Here is a table of 8 lead-doped crystals with their distance to the site's neighbours and change in volume per atom, all calculated with PET-OMAD-S in UPET 0.3.1.

| crystal | crystal structure | defect | mean distance to neighbours (Å) | change in volume (%) |
|---|---|---|---|---|
| NaLiPt4 | F-43m | Pb-doped, cell of 24 atoms | 3.1456 | 0.96 |
| GaSb | wurtzite | Pb-doped, cell of 36 atoms | 2.8761 | 1.84 |
| TaNbCN | Pmm2 | Pb-doped, cell of 32 atoms | 2.4732 | 2.53 |
| Au5Sn | R32 | Pb-doped, cell of 24 atoms | 2.9965 | 1.15 |
| TaP | WC type | Pb-doped, cell of 36 atoms | 2.6996 | 2.73 |
| Pt | fcc | Pb-doped, cell of 27 atoms | 2.8054 | 1.72 |
| AlGaSbAs | R3m | Pb-doped, cell of 28 atoms | 2.8317 | 2.66 |
| CsBi2 | cubic Laves | Pb-doped, cell of 24 atoms | 3.3904 | 0.00 |

- The distance to the site's neighbours and the change in volume per atom broadly run in opposite directions here. A larger distance to the site's neighbours usually means a smaller change in volume per atom, though not in every case.
- The trend does not hold everywhere. Pb-doped GaSb has a larger distance to the site's neighbours than Pb-doped Pt (2.8761 Å vs. 2.8054 Å), and still its change in volume per atom (1.84 %) is larger than that of Pb-doped Pt (1.72 %).
- Pb-doped TaP has the largest change in volume per atom, at 2.73 %, while Pb-doped CsBi2 has the smallest, at 0.00 %.